Results for crystals of space group Fmmm that contain tungsten: lattice parameter b and lattice parameter a

For 11 crystals of space group Fmmm that contain tungsten, the lattice parameter b and lattice parameter a were computed at the EAM level in LAMMPS and are listed here.

```json
[
  {"crystal": "ReW2", "b (Å)": 4.3680, "a (Å)": 3.10},
  {"crystal": "WMo4", "b (Å)": 4.4625, "a (Å)": 3.16},
  {"crystal": "WMo2", "b (Å)": 4.4668, "a (Å)": 3.16},
  {"crystal": "W2Mo", "b (Å)": 4.4734, "a (Å)": 3.16},
  {"crystal": "AlW6", "b (Å)": 4.5001, "a (Å)": 3.15},
  {"crystal": "TaW4", "b (Å)": 4.5087, "a (Å)": 3.18},
  {"crystal": "TiW4", "b (Å)": 4.5130, "a (Å)": 3.16},
  {"crystal": "Ta2W3", "b (Å)": 4.5455, "a (Å)": 3.20},
  {"crystal": "Ti3W4", "b (Å)": 4.5628, "a (Å)": 3.16},
  {"crystal": "Ta2W", "b (Å)": 4.5959, "a (Å)": 3.24},
  {"crystal": "Ta6W", "b (Å)": 4.6367, "a (Å)": 3.27}
]
```

The lattice parameter a ranged from 3.10 Å for ReW2 to 3.27 Å for Ta6W. In most cases, the crystals with the larger lattice parameter b also showed the larger lattice parameter a. Comparing AlW6 with WMo4 gave an exception. AlW6 had a larger lattice parameter b, 4.5001 Å against 4.4625 Å, and still a lattice parameter a that was smaller, 3.15 Å against 3.16 Å.